### A table of shear modulus and mean nearest-neighbour distance for crystals of space group Imm2

For this exercise we took 6 crystals of space group Imm2 and calculated their shear modulus and mean nearest-neighbour distance with Tersoff, using LAMMPS 22 Jul 2025. The results are in the table. The mean atomic mass in the table was not a result of the calculations. It followed directly from the chemical formula.

| crystal | shear modulus (GPa) | mean atomic mass (u) | mean nearest-neighbour distance (Å) |
|---|---|---|---|
| SiC3 | 438.2 | 16 | 1.6231 |
| Si3C | 89.7 | 24 | 1.9063 |
| Si9C | 58.5 | 26 | 2.1630 |
| Si9Ge | 52.7 | 33 | 2.3557 |
| Si7Ge3 | 54.7 | 41 | 2.3700 |
| SiGe | 56.1 | 50 | 2.3770 |

Of all the crystals, SiC3 had the highest shear modulus (438.2 GPa), while Si9Ge had the lowest (52.7 GPa). When we sorted the crystals by shear modulus, the mean atomic mass mostly went the other way: where the shear modulus was higher, the mean atomic mass was usually lower. The trend did not hold for every pair. SiGe had the higher shear modulus (56.1 GPa against 52.7 GPa), yet its mean atomic mass (50 u) was higher than that of Si9Ge (33 u). It was also useful to average by group. For the 3 crystals that contain carbon, the mean shear modulus came to 195.5 GPa, compared with 54.5 GPa for the remaining crystals.